# Crystals that contain bismuth and their calculated density and mean nearest-neighbour distance

PBE+D3(BJ) calculations with VASP were performed for 9 crystals that contain bismuth, and the resulting density and mean nearest-neighbour distance are given in the table.

| crystal | structure | density (g/cm³) | mean nearest-neighbour distance (Å) |
|---|---|---|---|
| Si2Bi2O | I4/mmm | 5.468 | 2.120 |
| YBiO3 | Pmm2 | 6.934 | 2.252 |
| TaBiSe4 | P2/m | 7.738 | 2.641 |
| Bi2Sb2P3I3 | Cm | 6.203 | 2.714 |
| Bi4S4Br3Cl | Pm | 6.486 | 2.758 |
| InBiSbAsTe5Se | Pm | 6.937 | 2.922 |
| Bi4Se3 | C2/m | 8.538 | 2.959 |
| BiSe | rock salt | 8.522 | 3.038 |
| KBi2 | cubic Laves | 7.161 | 3.539 |

The largest mean nearest-neighbour distance is found for KBi2 (3.539 Å), the smallest for Si2Bi2O (2.120 Å). In most cases, the density is higher where the mean nearest-neighbour distance is larger. An exception is provided by Bi2Sb2P3I3 and YBiO3: Bi2Sb2P3I3 has the larger mean nearest-neighbour distance (2.714 Å against 2.252 Å), yet its density is lower (6.203 g/cm³ against 6.934 g/cm³). Bi4S4Br3Cl and TaBiSe4 do not follow the tendency either. With 2.758 Å against 2.641 Å, the mean nearest-neighbour distance of Bi4S4Br3Cl is larger, but its density is lower (6.486 g/cm³ against 7.738 g/cm³).